**Crystals that contain gallium and their calculated maximum zone-centre phonon frequency without LO shift and bulk modulus**

The maximum zone-centre phonon frequency without LO shift and bulk modulus given here for 12 crystals that contain gallium were obtained by calculation, with MACE-MPA-0+D3(BJ) as the method and MACE 0.3.16 as the code.

```
crystal	structure	max. phonon at Γ, no LO shift (cm⁻¹)	bulk modulus (GPa)
GaIn3Te4	P3m1	228.21	23
GaIn3Se4	Cm	251.29	28
Ga4TeSe3	Cm	283.98	34
LiGaS2	Pmn2_1	462.21	52
GaAlSb2	Pmn2_1	301.81	58
Ga2In2As3N	Pm	471.23	66
Ga6As5N	P3m1	541.39	76
Ga2BP3	Imm2	526.76	90
Ga3BP4	R3m	572.34	95
YGaO3	P3m1	657.81	97
ScGa2N3	Imm2	613.40	158
Sc5GaN6	P-6m2	615.23	164
```

The highest bulk modulus in this set belongs to Sc5GaN6 (164 GPa), and the lowest bulk modulus belongs to GaIn3Te4 (23 GPa). In general, a higher bulk modulus goes along with a higher maximum zone-centre phonon frequency without LO shift in these crystals, with some exceptions. Not every pair fits the tendency. The bulk modulus of GaAlSb2 (58 GPa) is higher than that of LiGaS2 (52 GPa), but the maximum zone-centre phonon frequency without LO shift of GaAlSb2, 301.81 cm⁻¹, is lower than the 462.21 cm⁻¹ found for LiGaS2. A mean bulk modulus of 116 GPa is found for the 4 crystals that contain nitrogen, and one of 60 GPa for the remaining crystals.